# Computed volume per atom and maximum zone-centre phonon frequency without LO shift for crystals that contain tin

Calculations with LDA in VASP provided the volume per atom and maximum zone-centre phonon frequency without LO shift of the 6 crystals that contain tin listed here.

<table>
<tr><th>crystal</th><th>structure</th><th>volume per atom (Å³)</th><th>max. phonon at Γ, no LO shift (cm⁻¹)</th></tr>
<tr><td>SnTe2</td><td>Fd-3m</td><td>29.68</td><td>135.3</td></tr>
<tr><td>Si2Ge3Sn</td><td>I-4m2</td><td>23.24</td><td>387.8</td></tr>
<tr><td>SnO2</td><td>P4_2/nmc</td><td>11.10</td><td>719.9</td></tr>
<tr><td>SiSn</td><td>Pmma</td><td>26.15</td><td>409.0</td></tr>
<tr><td>Si5GeSn2</td><td>Pm</td><td>23.20</td><td>442.0</td></tr>
<tr><td>Hg2Sn</td><td>antifluorite</td><td>26.35</td><td>96.8</td></tr>
</table>

Crystals with a higher maximum zone-centre phonon frequency without LO shift mostly have a smaller volume per atom. The tendency fails for SnTe2 and Hg2Sn. Although SnTe2 has the higher maximum zone-centre phonon frequency without LO shift, 135.3 cm⁻¹ against 96.8 cm⁻¹, its volume per atom of 29.68 Å³ is larger than the 26.35 Å³ of Hg2Sn. Among these crystals, the volume per atom is largest for SnTe2, at 29.68 Å³, and smallest for SnO2, at 11.10 Å³.